All of the numbers in the following table come from calculations with PBEsol, run in GPAW. They give the outward shift of the neighbours and maximum shift of a host atom of 7 point defects in crystals that contain sulfur.

| crystal | crystal structure | defect | mean outward shift of neighbours (Å) | max. shift of a host atom (Å) |
|---|---|---|---|---|
| FeS2 | Pnnm | Fe vacancy, cell of 23 atoms | 0.04 | 0.069 |
| SnPbTeS | R3m | Sn-on-S antisite, cell of 28 atoms | 0.09 | 0.175 |
| Pb2TeS | P4/mmm | Te-on-Pb antisite (next to 2 S and 4 Te), cell of 32 atoms | 0.02 | 0.205 |
| LiTi2S4 | spinel | Ti-on-Li antisite, cell of 28 atoms | −0.02 | 0.218 |
| LiGaS2 | P3m1 | Li-on-Ga antisite, cell of 36 atoms | 0.07 | 0.228 |
| Na3TaS4 | P-43m | Ta vacancy, cell of 31 atoms | −0.52 | 0.522 |
| Cd2SeS | P3m1 | S vacancy, cell of 35 atoms | −0.33 | 0.867 |

If we sort the table by maximum shift of a host atom, the S vacancy in Cd2SeS comes out on top with 0.867 Å, and the Fe vacancy in FeS2 sits at the bottom with 0.069 Å. The outward shift of the neighbours and the maximum shift of a host atom generally move in opposite directions here: where the outward shift of the neighbours is larger, the maximum shift of a host atom is usually smaller. An exception can be found in the Li-on-Ga antisite in LiGaS2 and the Te-on-Pb antisite in Pb2TeS. With 0.07 Å, the Li-on-Ga antisite in LiGaS2 has a larger outward shift of the neighbours than the Te-on-Pb antisite in Pb2TeS with 0.02 Å, yet its maximum shift of a host atom (0.228 Å) is larger than the maximum shift of a host atom of the Te-on-Pb antisite in Pb2TeS (0.205 Å).